Calculated density of states near the Fermi level, density and mean nearest-neighbour distance for crystals that contain nitrogen

Calculations with PBE in VASP supplied the density of states near the Fermi level, density and mean nearest-neighbour distance shown for the 13 crystals that contain nitrogen in this table.

| crystal | DOS within 0.2 eV of the Fermi level (states/eV per atom) | density (g/cm³) | mean nearest-neighbour distance (Å) |
|---|---|---|---|
| Ta2Nb3N5 (Cm) | 0.1 | 10.79 | 2.230 |
| AlGaAsN (Pmm2) | 0.2 | 4.65 | 2.115 |
| Hf2TiNb2N5 (I4mm) | 0.4 | 10.00 | 2.178 |
| HfTi3N4 (Cmmm) | 0.4 | 7.71 | 2.152 |
| ZnIr3N (Pm-3m) | 0.8 | 16.05 | 2.208 |
| GaBPN (Pm) | 0.1 | 4.27 | 1.781 |
| TaNb3N4 (R-3m) | 0.5 | 9.92 | 2.201 |
| Ti2N (rutile) | 0.5 | 4.89 | 2.080 |
| Hf2Ti3N5 (C2/m) | 0.4 | 8.99 | 2.128 |
| Hf2Ti2NbN5 (R3m) | 0.4 | 9.57 | 2.190 |
| AlIn2SbN2 (Imm2) | 0.2 | 5.76 | 2.187 |
| ZrHfRu3N5 (Imm2) | 0.5 | 9.81 | 2.106 |
| GaB4PN4 (R3m) | 0.0 | 4.04 | 1.637 |

The highest density in the set belongs to ZnIr3N (16.05 g/cm³), and the lowest belongs to GaB4PN4 (4.04 g/cm³). Sorting the table by mean nearest-neighbour distance shows the density changing in the same direction in most cases, if not in all. Not every pair follows it, however. For AlIn2SbN2 the mean nearest-neighbour distance is 2.187 Å and for ZrHfRu3N5 it is 2.106 Å, so AlIn2SbN2 has the larger mean nearest-neighbour distance, but its density of 5.76 g/cm³ is lower than the 9.81 g/cm³ found for ZrHfRu3N5. Taking only the 3 crystals that contain gallium, the density averages 4.32 g/cm³, whereas the others average 9.35 g/cm³. A near match in mean nearest-neighbour distance (2.230 Å for Ta2Nb3N5, 2.208 Å for ZnIr3N) does not carry over to the density, which is 10.79 g/cm³ for Ta2Nb3N5 and 16.05 g/cm³ for ZnIr3N.